Crystals that contain sulfur: band gap, formation energy and mean nearest-neighbour distance

For a first look at crystals that contain sulfur, the table shows the band gap, formation energy and mean nearest-neighbour distance of 11 of them, as calculated with r2SCAN in VASP.

| crystal | structure | band gap (eV) | formation energy (eV/atom) | mean nearest-neighbour distance (Å) |
|---|---|---|---|---|
| GeSeS | P4/mbm | 0.0 | 0.06 | 2.451 |
| Be2PbS3 | P-3m1 | 0.0 | −0.48 | 2.440 |
| Ge3SnS4 | C2/m | 0.0 | −0.21 | 2.594 |
| ZnPbS2 | I4/mcm | 0.0 | −0.65 | 2.568 |
| NiS | rock salt | 0.0 | −0.33 | 2.353 |
| TaSN | P2_1/c | 0.3 | −1.04 | 2.224 |
| Cd2HgTeSeS | C2 | 0.4 | −0.52 | 2.646 |
| Sr2CuSO6 | I4/m | 0.6 | −1.88 | 1.898 |
| Cd4TeSe2S | Pmm2 | 0.8 | −0.70 | 2.628 |
| Mg2Cd3Hg3S8 | P222 | 1.3 | −0.78 | 2.491 |
| Ge2SnS4O2 | P1 | 1.9 | −0.76 | 1.990 |

The formation energy runs from −1.88 eV/atom for Sr2CuSO6 up to 0.06 eV/atom for GeSeS. There is a tendency here: a larger band gap usually goes along with a lower formation energy. Cd4TeSe2S and TaSN go against this. With 0.8 eV, Cd4TeSe2S has the larger band gap (for TaSN it is 0.3 eV), but the formation energy of Cd4TeSe2S, −0.70 eV/atom, is higher than that of TaSN, −1.04 eV/atom. If you take only the 3 crystals that contain germanium, their formation energy averages −0.30 eV/atom, compared with −0.80 eV/atom for the rest.